In the table below are the density of states near the Fermi level, density and mean nearest-neighbour distance of 9 crystals of space group I4/mmm. These values were not taken from elsewhere but calculated by us with HSE12 in the unnamed plane-wave code.

| crystal | DOS within 0.2 eV of the Fermi level (states/eV per atom) | density (g/cm³) | mean nearest-neighbour distance (Å) |
|---|---|---|---|
| InNi2Cu | 0.215 | 9.5 | 2.59 |
| InCuPd2 | 0.192 | 10.6 | 2.74 |
| AlCu7 | 0.190 | 8.0 | 2.57 |
| AlPd7 | 0.576 | 10.9 | 2.71 |
| AlRu7 | 0.637 | 11.4 | 2.57 |
| AlIr7 | 0.456 | 20.5 | 2.68 |
| Ni8W | 0.420 | 11.1 | 2.46 |
| Cu8W | 0.321 | 10.2 | 2.51 |
| Ru8W | 0.784 | 13.6 | 2.63 |

No consistent trend links the mean nearest-neighbour distance to the density across these crystals. Among these crystals, InCuPd2 has the largest mean nearest-neighbour distance, at 2.74 Å, while Ni8W has the smallest, at 2.46 Å.